Crystals of space group Pmm2: formation energy and mean nearest-neighbour distance

For 11 crystals of space group Pmm2, I give the formation energy and mean nearest-neighbour distance below. These are calculated values, obtained with PET-OMAD-S as implemented in UPET. I took the mean atomic mass from the formula, not from the calculations.

```
crystal,formation energy (eV/atom),mean nearest-neighbour distance (Å),mean atomic mass (u)
Al3Ir,-0.45,2.65,68.29
Li2HfTa,0.38,2.78,93.33
Ga3InSb4,-0.10,2.67,101.38
Cu7Pd,-0.03,2.51,68.91
Al3Ag3AuSb,-0.04,2.69,90.41
InBSbP,0.18,2.20,69.59
BeCdSeS,-0.70,2.27,58.11
Cu6SiSn,-0.05,2.53,66.01
YSc3Ga2N6,-1.33,2.18,37.27
Al4Sb3P,-0.20,2.52,63.02
TaNb2MoAs4,-0.59,2.59,95.30
```

The mean nearest-neighbour distance and the mean atomic mass tend to rise together in this table. Compare Cu6SiSn with InBSbP: Cu6SiSn has the larger mean nearest-neighbour distance (2.53 Å versus 2.20 Å), but a mean atomic mass (66.01 u) that is lower than that of InBSbP (69.59 u). The tendency also fails for Li2HfTa and Ga3InSb4. I get 2.78 Å and 2.67 Å for the mean nearest-neighbour distance, so Li2HfTa has the larger mean nearest-neighbour distance, but I get 93.33 u and 101.38 u for the mean atomic mass, so its mean atomic mass is lower. With mean nearest-neighbour distances of 2.65 Å and 2.67 Å, Al3Ir and Ga3InSb4 are almost alike. Their mean atomic masses, 68.29 u and 101.38 u, are not.